Below are calculated values for 6 point defects in crystals that contain nickel. The table gives the outward shift of the neighbours and maximum gap near the Fermi level, computed with PBEsol in VASP 6.6.1.

<table>
<tr><th>crystal</th><th>crystal structure</th><th>defect</th><th>mean outward shift of neighbours (Å)</th><th>max. gap near the Fermi level (eV)</th></tr>
<tr><td>LuNiSb</td><td>half-Heusler</td><td>Lu vacancy, cell of 23 atoms</td><td>-0.02</td><td>0.227</td></tr>
<tr><td>NiO2</td><td>–</td><td>Ni vacancy, sheet, cell of 35 atoms</td><td>0.08</td><td>0.610</td></tr>
<tr><td>MnNi3F8</td><td>P2/m</td><td>Mn-on-Ni antisite (site 1 of 2), cell of 24 atoms</td><td>0.06</td><td>0.681</td></tr>
<tr><td>La2ZnNiO6</td><td>R-3</td><td>Zn vacancy, cell of 39 atoms</td><td>0.00</td><td>0.762</td></tr>
<tr><td>NiCO3</td><td>R-3c</td><td>Ni vacancy, cell of 39 atoms</td><td>0.15</td><td>0.811</td></tr>
<tr><td>Cs2NiO2</td><td>I4/mmm</td><td>Cs vacancy, cell of 24 atoms</td><td>0.25</td><td>0.939</td></tr>
</table>

The Cs vacancy in Cs2NiO2 has the largest outward shift of the neighbours in the table, 0.25 Å. The Lu vacancy in LuNiSb has the smallest, -0.02 Å. In general, a larger maximum gap near the Fermi level goes with a larger outward shift of the neighbours. The Zn vacancy in La2ZnNiO6 and the Ni vacancy in NiO2 break the tendency. With 0.762 eV, the Zn vacancy in La2ZnNiO6 has a larger maximum gap near the Fermi level than the Ni vacancy in NiO2, which has 0.610 eV. Yet the outward shift of the neighbours of the Zn vacancy in La2ZnNiO6, 0.00 Å, is smaller than that of the Ni vacancy in NiO2, 0.08 Å.